This entry gives the calculated mean nearest-neighbour distance and density for 12 crystals of space group C2/m that contain carbon, obtained with PBEsol in SIESTA. The formula of each crystal fixes its mean atomic mass, so this column is not a calculated result.

```
crystal,mean nearest-neighbour distance (Å),mean atomic mass (u),density (g/cm³)
Na2CO3,1.681,18,2.6
CaC2,1.704,21,2.3
TaMoC2,2.151,75,11.8
TaWC2,2.175,97,15.2
Ta4MoC5,2.183,88,13.5
Ta4WC5,2.197,97,14.8
TaNbC2,2.208,74,11.2
Ta2NbC3,2.214,82,12.3
HfTa2NbC4,2.224,85,12.6
Hf6C5,2.234,103,12.7
Zr6CN5,2.278,52,7.2
Zr6B5C,2.372,51,6.0
```

The density ranges from 2.3 g/cm³ for CaC2 to 15.2 g/cm³ for TaWC2. The density and the mean atomic mass mostly rise together: a higher density usually comes with a higher mean atomic mass. Against the trend, the mean atomic mass of TaWC2 is lower than that of Hf6C5, 97 u against 103 u, although its density is higher, 15.2 g/cm³ against 12.7 g/cm³. The lower density of Hf6C5 compared with TaWC2 comes from the volume per atom, 13.396 Å³ against 10.638 Å³. This outweighs the heavier atoms of Hf6C5. Among the crystals that contain tantalum, 7 in number, the density averages 13.1 g/cm³. Among the rest it averages 6.2 g/cm³.